## Crystals that contain oxygen, calculated band gap and maximum atomic spin moment

In the table, 8 crystals that contain oxygen are given with their band gap and maximum atomic spin moment, which were obtained from PBEsol calculations in CP2K. All structures had been relaxed beforehand, with HSE06.

| crystal | structure | band gap (eV) | max. spin moment of an atom (μB) |
|---|---|---|---|
| Ba2Al3FeO8 | P3 | 1.938 | 4.0 |
| SrMnWO6 | P312 | 1.859 | 3.0 |
| SrMnSO6 | P312 | 1.037 | 2.9 |
| Lu2NiO4 | I4/mmm | 0.397 | 1.2 |
| La2NiO4 | I4/mmm | 0.299 | 1.3 |
| Ba2AlRuO6 | Fm-3m | 0.000 | 1.7 |
| Ba2TlRuO6 | Fm-3m | 0.000 | 0.0 |
| Sr2ScRuO6 | Fm-3m | 0.000 | 1.5 |

- Crystals with a larger maximum atomic spin moment tend to have a larger band gap as well.
- Ba2AlRuO6 and Lu2NiO4 go against this. Although the maximum atomic spin moment of Ba2AlRuO6 (1.7 μB) is larger than that of Lu2NiO4 (1.2 μB), a smaller band gap is obtained for Ba2AlRuO6: 0.000 eV against 0.397 eV.
- Of all crystals in the table, Ba2TlRuO6 has the smallest maximum atomic spin moment (0.0 μB) and Ba2Al3FeO8 the largest (4.0 μB).